The band gaps of crystals of space group Pbcn

This table gives calculated band gaps for 7 crystals of space group Pbcn. The method is PBE, and the program is GPAW. The crystal structures had been relaxed with PBEsol before these calculations. Unlike the other columns, the mean atomic mass comes from the chemical formula, not from the calculations.

```
crystal,mean atomic mass (u),band gap (eV)
ZnF2,34.5,3.655
Al2O3,20.4,5.501
SiO2,20.0,5.412
TaAlO4,45.3,3.195
ZrO2,41.1,4.382
PbO2,79.7,0.000
MgF2,20.8,7.261
```

The largest band gap belongs to MgF2 (7.261 eV), the smallest band gap to PbO2 (0.000 eV). In general, the band gap is smaller where the mean atomic mass is higher, though not in every case. The tendency does not hold for MgF2 and SiO2. The mean atomic mass of MgF2 is higher (20.8 u against 20.0 u), but its band gap is larger (7.261 eV against 5.412 eV).